We calculated the minimum direct gaps of 8 crystals of three elements. The method was HSE06, and the program was the unnamed code. The results fill the table below. Before these calculations, the structures had been relaxed with LDA. Unlike the other values, the mean atomic mass is fixed by the formula alone.

```
crystal,structure,minimum direct gap (eV),mean atomic mass (u)
TiSiO4,P-6m2,5.848,23.3
HfTiO4,P-4m2,4.090,48.4
BaTiO3,R3m,3.871,46.6
BaTiO3,Amm2,3.770,46.6
GaAlAs2,P-4m2,2.094,61.6
HfSiC2,P6_3mc,1.712,57.6
Sc3AlN4,Cmmm,1.258,27.2
MgSnN2,R3m,0.854,42.8
```

Knowing the minimum direct gap of a crystal in this table tells you little about its mean atomic mass. 4 crystals in the table contain oxygen. Their mean minimum direct gap is 4.395 eV. For the rest, it is 1.480 eV. The minimum direct gap ranges from 0.854 eV for MgSnN2 up to 5.848 eV for TiSiO4.